Crystals of space group Amm2 and their density and effective electron mass

The table contains 9 crystals of space group Amm2. For each crystal it shows the density and effective electron mass, calculated with rVV10 in the unnamed code.

| crystal | density (g/cm³) | electron mass (mₑ) |
|---|---|---|
| AlB2PN2 | 2.234 | 0.42 |
| InB2PN2 | 3.751 | 0.39 |
| MgGe3O4 | 4.178 | 0.45 |
| AlBP2 | 2.017 | 0.55 |
| Sn2SeS | 5.387 | 0.22 |
| GaB2PN2 | 3.073 | 0.41 |
| In2ICl | 4.726 | 0.25 |
| B2PN | 2.153 | 0.48 |
| MgGe2SnO4 | 4.402 | 0.54 |

The largest effective electron mass in the table belongs to AlBP2 (0.55 mₑ), and the smallest to Sn2SeS (0.22 mₑ). The table shows a tendency for the effective electron mass to decrease as the density increases. Some crystals do not fit this tendency. The tendency does not hold for MgGe2SnO4 and AlB2PN2. For MgGe2SnO4, the density is 4.402 g/cm³ and the effective electron mass is 0.54 mₑ. For AlB2PN2, they are 2.234 g/cm³ and 0.42 mₑ. So MgGe2SnO4 has the higher density but the larger effective electron mass. The series AlB2PN2 0.42 mₑ, GaB2PN2 0.41 mₑ, InB2PN2 0.39 mₑ differs in one element only, which moves down a group of the periodic table. Along the series the effective electron mass decreases at every step.